Silicon vacancies in crystals that contain silicon: maximum shift of a host atom, outward shift of the neighbours, defect formation energy and density of states near the Fermi level

Listed here are 8 silicon vacancies in crystals that contain silicon with their maximum shift of a host atom, outward shift of the neighbours, defect formation energy and density of states near the Fermi level. All values were calculated with LDA in GPAW 26.7.0.

\begin{tabular}{lrrrrrr}
\hline
crystal & crystal structure & defect & max. shift of a host atom (Å) & mean outward shift of neighbours (Å) & defect formation energy (eV) & DOS within 0.4 eV of the Fermi level (states/eV per atom) \\
\hline
Ta2Si & I4/mcm & Si vacancy, cell of 23 atoms & 0.075 & -0.07 & 3.57 & 0.7 \\
Y2Ti2SiGe & P4mm & Si vacancy, cell of 23 atoms & 0.026 & 0.01 & 3.48 & 1.1 \\
NbW2MoSi8 & P2/m & Si vacancy (next to 2 Nb, 5 Si and 3 W), cell of 23 atoms & 0.089 & -0.01 & 3.32 & 0.4 \\
WMoSi3Ge & P4mm & Si vacancy (next to 1 Ge, 1 Mo, 4 Si and 4 W), cell of 23 atoms & 0.178 & -0.03 & 2.95 & 0.3 \\
W2MoSi5Ge & Fmm2 & Si vacancy (next to 3 Ge, 3 Mo, 2 Si and 2 W), cell of 26 atoms & 0.197 & -0.01 & 2.55 & 0.4 \\
TiVSi4 & P2/c & Si vacancy (next to 5 Si, 2 Ti and 3 V), cell of 23 atoms & 0.240 & -0.06 & 2.33 & 0.4 \\
Si2Ge5C & P3m1 & Si vacancy (next to 4 Ge), −0.5\% biaxial strain in the (0001) plane, cell of 31 atoms & 0.517 & -0.35 & 1.56 & 0.2 \\
SiGe6Sn & P3m1 & Si vacancy, cell of 31 atoms & 1.932 & -0.54 & 1.00 & 0.2 \\
\hline
\end{tabular}

In general, a larger outward shift of the neighbours goes with a smaller maximum shift of a host atom in this table, though not in every case. Compared with the Si vacancy in Ta2Si, the Si vacancy in W2MoSi5Ge has the larger outward shift of the neighbours (-0.01 Å against -0.07 Å), but its maximum shift of a host atom, 0.197 Å, is larger than the 0.075 Å of the Si vacancy in Ta2Si. Only neutral defects are considered. The energies take the pure elements as the source and sink of exchanged atoms.